Using HSE06@PBE in GPAW 26.7.0, we calculated the ionisation energy and minimum direct gap of 17 films with (100) faces, and the results are collected in the table below. Each structure had first been relaxed with r2SCAN, a separate method from that used for the calculations themselves.

| crystal | crystal structure | film | ionisation energy (eV) | minimum direct gap (eV) |
|---|---|---|---|---|
| AlGa4As4P(100) | Imm2 | 8.0 Å | 5.5 | 1.732 |
| NaNO2(100) | Imm2 | 7.1 Å | 6.9 | 4.590 |
| NaSbO3(100) | Pnma | 5.5 Å | 7.4 | 2.973 |
| Mg2SeS(100) | Pmmn | 9.4 Å | 5.6 | 2.078 |
| InCl(100) | Cmcm | 6.4 Å | 5.7 | 2.595 |
| KMgBi(100) | P4/nmm | 12.2 Å | 3.8 | 0.897 |
| GaAlAs2(100) | Pmn2_1 | 8.0 Å | 5.6 | 1.804 |
| Cs2PdI6(100) | I4/mmm | 13.3 Å | 6.5 | 1.321 |
| GeO2(100) | rutile | 4.4 Å | 10.0 | 4.502 |
| AlInP2(100) | Pmn2_1 | 6.0 Å | 6.0 | 2.161 |
| MgTaNbO6(100) | P-42_1m | 9.5 Å | 9.1 | 4.841 |
| SiGe4(100) | C2/m | 17.2 Å, H-capped | 4.7 | 1.500 |
| Al2O3(100) | C2/m | 17.4 Å | 8.1 | 6.475 |
| HfO2(100) | P4_2/nmc | 8.9 Å | 6.2 | 4.962 |
| GeSnO4(100) | P-42_1m | 9.2 Å | 9.3 | 3.340 |
| RbO(100) | Immm | 4.2 Å | 3.2 | 2.363 |
| In2O3(100) | C2/m | 5.8 Å | 7.4 | 2.086 |

On the whole, crystals with a higher ionisation energy also have a larger minimum direct gap, though the rule is not strict. The trend is not without exceptions. The ionisation energy of Cs2PdI6(100) is higher than that of RbO(100), 6.5 eV compared with 3.2 eV, but the minimum direct gap of Cs2PdI6(100) is smaller: 1.321 eV against 2.363 eV.